Density of states near the Fermi level, work function and maximum atomic spin moment for a set of films that contain oxygen

Each row gives the calculated density of states near the Fermi level, work function and maximum atomic spin moment of one of 9 films that contain oxygen (LDA, the unnamed code).

| crystal | crystal structure | film | DOS within 0.2 eV of the Fermi level (states/eV per atom) | work function (eV) | max. spin moment of an atom (μB) |
|---|---|---|---|---|---|
| Li2FeNiO4(100) | I-4m2 | 5.9 Å | 0.537 | 4.421 | 2.666 |
| NaFeO2(11-20) | R-3m | 4.3 Å | 0.474 | 3.554 | 2.487 |
| CdNiO2(11-20) | P3m1 | 9.8 Å | 0.626 | 4.843 | 1.375 |
| Cd3NiO4(10-10) | – | 12 Å, Ni at the surface | 0.450 | 5.614 | 1.238 |
| Hf2V2SeO7(010) | – | 13 Å, Se at the surface | 0.598 | 5.348 | 1.056 |
| TiVO4(010) | Cmmm | 9.7 Å | 0.380 | 5.361 | 1.002 |
| Hf2V2SO7(010) | – | 13 Å, S at the surface | 0.549 | 5.544 | 0.971 |
| HfVO4(010) | – | 13 Å, O at the surface | 0.501 | 5.174 | 0.871 |
| Cd3CuO4(10-10) | – | 12 Å, Cu at the surface | 0.372 | 5.971 | 0.254 |

Broadly, work function and maximum atomic spin moment run opposite, so a larger work function usually means a smaller maximum atomic spin moment. Cd3NiO4(10-10) goes against this: its work function is larger than that of HfVO4(010) (5.614 eV against 5.174 eV), yet its maximum atomic spin moment is larger (1.238 μB against 0.871 μB). The maximum atomic spin moment ranges from 0.254 μB for Cd3CuO4(10-10) to 2.666 μB for Li2FeNiO4(100).